I used tblite with GFN1-xTB to calculate the distance to the site's neighbours, change in volume per atom and density of states near the Fermi level of the 12 point defects in crystals that contain boron in this table.

```
crystal	crystal structure	defect	mean distance to neighbours (Å)	change in volume (%)	DOS within 0.4 eV of the Fermi level (states/eV per atom)
B5PN4	R3m	8.33% C	1.6043	0.10	0.03
B7P3N4	R3m	8.33% C	1.6645	-0.09	0.04
B5As2N3	R3m	16.7% Sn	2.0957	1.10	0.05
B6AsP2N3	Cm	Ge-doped, cell of 24 atoms	1.9915	1.96	0.06
B3PN2	P3m1	25% O	1.7979	1.79	0.08
B4AsPN2	P1	25% C	1.5368	0.74	0.09
B7PN6	I-4m2	7.14% Ge	1.9790	8.00	0.09
B2PN	P3m1	Te-doped, cell of 48 atoms	2.1369	2.97	0.09
B4PN3	Cm	C-doped, cell of 40 atoms	1.4884	2.40	0.10
B3AsN2	P3m1	Se-doped, cell of 24 atoms	1.9798	1.59	0.13
B4AsN3	Pmm2	25% Ge	2.2967	43.01	0.14
B2AsN	Pm	16.7% Si	2.5088	29.29	0.15
```

As a rule in this table, a larger change in volume per atom goes together with a higher density of states near the Fermi level. One pair that does not fit is Ge-doped B6AsP2N3 (change in volume per atom 1.96 %, density of states near the Fermi level 0.06 states/eV per atom) and B4AsPN2 with 25% C (change in volume per atom 0.74 %, density of states near the Fermi level 0.09 states/eV per atom). The change in volume per atom of Ge-doped B6AsP2N3 is larger, and still its density of states near the Fermi level is lower. Likewise, B7PN6 with 7.14% Ge does not follow the trend when set against Se-doped B3AsN2: with 8.00 % its change in volume per atom is larger than the 1.59 % of Se-doped B3AsN2, and still its density of states near the Fermi level is lower (0.09 states/eV per atom vs. 0.13 states/eV per atom). Averaged over the 8 crystals that contain phosphorus, the change in volume per atom is 2.23 %. For the rest it is 18.75 %. I get the largest change in volume per atom for B4AsN3 with 25% Ge, at 43.01 %, and the smallest change in volume per atom for B7P3N4 with 8.33% C, at -0.09 %.